For 18 crystals that contain molybdenum, the table reports the maximum zone-centre phonon frequency without LO shift, longitudinal speed of sound and Poisson's ratio. All entries come from EAM calculations that we run in LAMMPS 22 Jul 2025.

| crystal | structure | max. phonon at Γ, no LO shift (cm⁻¹) | longitudinal speed of sound (km/s) | Poisson's ratio |
|---|---|---|---|---|
| Ti3Cu7Mo3 | R3m | 355 | 5.23 | 0.3228 |
| AlPtMo6 | Pm-3 | 332 | 6.01 | 0.3055 |
| Ti2CuMo9 | C2/m | 309 | 6.06 | 0.2850 |
| Ti3Mo2 | R-3m | 299 | 5.95 | 0.2982 |
| TiMo3 | P2/m | 298 | 6.22 | 0.2941 |
| TiTaMo4 | Cmmm | 283 | 5.80 | 0.3057 |
| W3Mo5 | Cmm2 | 277 | 5.86 | 0.2930 |
| W3Mo5 | P2/m | 275 | 5.96 | 0.3042 |
| TiMo2 | I4/mmm | 273 | 6.32 | 0.2942 |
| W2Mo5 | C2/m | 269 | 6.07 | 0.3026 |
| TaW5Mo2 | I4/mmm | 265 | 5.24 | 0.2915 |
| W6Mo | C2/m | 255 | 5.32 | 0.2824 |
| Ag3Mo5 | C2/m | 241 | 5.31 | 0.3294 |
| Ta3Mo2 | R-3m | 219 | 4.80 | 0.3207 |
| Ta2W4Mo | R-3m | 218 | 4.93 | 0.2986 |
| Ta5W4Mo | P4/mmm | 204 | 4.64 | 0.3157 |
| CuPtMo2 | Pmm2 | 200 | 3.54 | 0.4257 |
| AgMo | R-3m | 191 | 4.33 | 0.3651 |

The longitudinal speed of sound and the maximum zone-centre phonon frequency without LO shift follow a common trend: where the longitudinal speed of sound is higher, the maximum zone-centre phonon frequency without LO shift is usually higher too. One exception is W2Mo5: its longitudinal speed of sound is higher than that of Ti3Cu7Mo3 (6.07 km/s against 5.23 km/s), yet its maximum zone-centre phonon frequency without LO shift is lower (269 cm⁻¹ against 355 cm⁻¹). The 6 crystals that contain titanium have a mean maximum zone-centre phonon frequency without LO shift of 303 cm⁻¹, and the remaining ones a mean maximum zone-centre phonon frequency without LO shift of 246 cm⁻¹.